Calculations with PBEsol in Quantum ESPRESSO 7.5 give the surface energy and density of states near the Fermi level of 8 films with (11-20) faces. The table collects the results.

| crystal | crystal structure | film | surface energy (J/m²) | DOS within 0.2 eV of the Fermi level (states/eV per atom) |
|---|---|---|---|---|
| FeNi(11-20) | WC type | 4.9 Å | 2.631 | 0.936 |
| YB2(11-20) | P6/mmm | 6.5 Å | 2.323 | 0.612 |
| In2Bi(11-20) | P-6m2 | 8.1 Å | 0.405 | 0.527 |
| MoP(11-20) | WC type | 4.8 Å | 2.576 | 0.409 |
| MoGeC2(11-20) | P3m1 | 8.0 Å | 2.046 | 0.330 |
| CaAl2Si2(11-20) | P-3m1 | 6.2 Å | 1.060 | 0.287 |
| Ag(11-20) | R-3m | 7.2 Å | 1.152 | 0.245 |
| In2SbN(11-20) | R3m | 5.8 Å | 0.386 | 0.227 |

Crystals with a higher surface energy tend to have a higher density of states near the Fermi level as well. The rule is not strict. Compare MoGeC2(11-20) and In2Bi(11-20). The surface energy of MoGeC2(11-20) is higher, at 2.046 J/m² against 0.405 J/m². Yet its density of states near the Fermi level is lower: 0.330 states/eV per atom against 0.527 states/eV per atom.